Band gaps of crystals of space group P4mm that contain oxygen

For 7 crystals of space group P4mm that contain oxygen I calculated the band gaps with vdW-DF-cx, running the calculations in SIESTA 5.4.2. The table lists the results. The structures used here had already been relaxed with rev-vdW-DF2. Unlike the other columns, the mean atomic mass needs no calculation beyond the formula.

```
crystal	band gap (eV)	mean atomic mass (u)
MgCd2Sn3O6	0.000	58
MgZn2Sn3O6	0.000	51
MnSbO3	0.000	45
Ge3Sn5O8	0.477	59
FeSbO3	0.555	45
AlSbO3	1.032	39
MgGe2Sn3O6	1.298	52
```

The band gap and the mean atomic mass do not follow each other in any clear way here.